**Computed densities of states near the Fermi level of crystals that contain germanium**

For 14 crystals that contain germanium, the densities of states near the Fermi level given below were calculated with PBE+SOC using VASP. The structures used here had first been relaxed with PBE. Only the mean atomic mass is taken from the formula. The other values are calculated.

| crystal | mean atomic mass (u) | DOS within 0.2 eV of the Fermi level (states/eV per atom) |
|---|---|---|
| MoGe2 (I4/mmm) | 80 | 0.25 |
| NbMo2Ge6 (C222) | 80 | 0.40 |
| SiGe2Sn (P3m1) | 73 | 0.09 |
| TaGe2Sn (P3m1) | 111 | 0.64 |
| V2SiGe3 (Amm2) | 58 | 0.45 |
| TaGe2 (I4/mmm) | 109 | 0.28 |
| Mo2SiGe3 (Amm2) | 73 | 0.19 |
| WGe2 (I4/mmm) | 110 | 0.30 |
| W2SiGe3 (Amm2) | 102 | 0.24 |
| NbGe2Sn (P3m1) | 89 | 0.73 |
| GePb (I-4m2) | 140 | 0.53 |
| Ta2NbGe6 (C222) | 99 | 0.39 |
| Ta2SiGe3 (Amm2) | 101 | 0.28 |
| Ge2SnPb (P3m1) | 118 | 0.12 |

No clear link between mean atomic mass and density of states near the Fermi level can be seen in these values. The mean atomic mass is 111 u for TaGe2Sn and 109 u for TaGe2, nearly the same. The density of states near the Fermi level, however, is 0.64 states/eV per atom for TaGe2Sn and 0.28 states/eV per atom for TaGe2.